## Computed shear modulus and density of crystals of space group C2

This table gives the shear modulus and density of 14 crystals of space group C2. The values come from PET-OMat-S+D3(BJ) calculations run in UPET 0.3.1.

\begin{tabular}{lrr}
\hline
crystal & shear modulus (GPa) & density (g/cm³) \\
\hline
Mg6TeS5 & 16.54 & 2.5 \\
AlB5As3N3 & 32.87 & 2.9 \\
SeS2 & 12.22 & 3.3 \\
ScAlN2 & 161.69 & 4.2 \\
Ga2In3P5 & 37.18 & 4.6 \\
Cd2AsP3 & 21.83 & 4.8 \\
Al3Ga2InSb6 & 26.37 & 4.9 \\
ZrHfSn2Se8 & 9.19 & 5.3 \\
Hf3Si3P8 & 36.55 & 5.3 \\
Si3Sn3N8 & 74.76 & 5.4 \\
Al3GaBi2Sb2 & 26.78 & 5.5 \\
Cd2As3P & 18.61 & 5.5 \\
Mg3Zn2CdHg2Te8 & 14.17 & 5.6 \\
Hf3Si3As8 & 29.56 & 6.7 \\
\hline
\end{tabular}

The highest shear modulus in the table belongs to ScAlN2, at 161.69 GPa. The lowest belongs to ZrHfSn2Se8, at 9.19 GPa. In this table, the density does not follow the shear modulus in any clear way.